We calculated the density of states near the Fermi level, lattice parameter a and Fermi velocity of 9 crystals of space group F-43m that contain platinum with PBE, running the unnamed code, and the values are set out in the table below. The mean atomic mass listed in the table followed from the formula alone, not from the calculations.

| crystal | DOS within 0.2 eV of the Fermi level (states/eV per atom) | mean atomic mass (u) | a (Å) | mean Fermi velocity (×10⁵ m/s) |
|---|---|---|---|---|
| Li2InPt | 0.4 | 80.95 | 6.38 | 8.6 |
| Li2GaPt | 0.3 | 69.67 | 6.07 | 8.5 |
| Li2PtSb | 0.3 | 82.68 | 6.36 | 8.1 |
| Li2CdPt | 0.3 | 80.34 | 6.38 | 7.6 |
| GdZnHgPt | 0.6 | 154.57 | 6.90 | 6.8 |
| GdMgHgPt | 0.6 | 144.31 | 7.00 | 6.6 |
| GdCdHgPt | 0.6 | 166.33 | 7.04 | 6.6 |
| GdAgHgPt | 0.6 | 165.20 | 6.97 | 6.1 |
| FeCoPt2 | 1.0 | 126.23 | 6.10 | 2.7 |

The largest lattice parameter a in the table was that of GdCdHgPt, 7.04 Å, and the smallest was that of Li2GaPt, 6.07 Å. Crystals with a larger lattice parameter a tended to have a higher mean atomic mass as well. An exception was found in Li2CdPt and FeCoPt2. Although the lattice parameter a was larger for Li2CdPt (6.38 Å) than for FeCoPt2 (6.10 Å), the mean atomic mass of Li2CdPt was lower: 80.34 u against 126.23 u. For the 4 crystals that contain gadolinium, the mean lattice parameter a was 6.98 Å. For the rest of the table it was 6.26 Å. A similar lattice parameter a did not mean a similar mean atomic mass. The crystals Li2GaPt and FeCoPt2 had a lattice parameter a of 6.07 Å and 6.10 Å, but a mean atomic mass of 69.67 u and 126.23 u.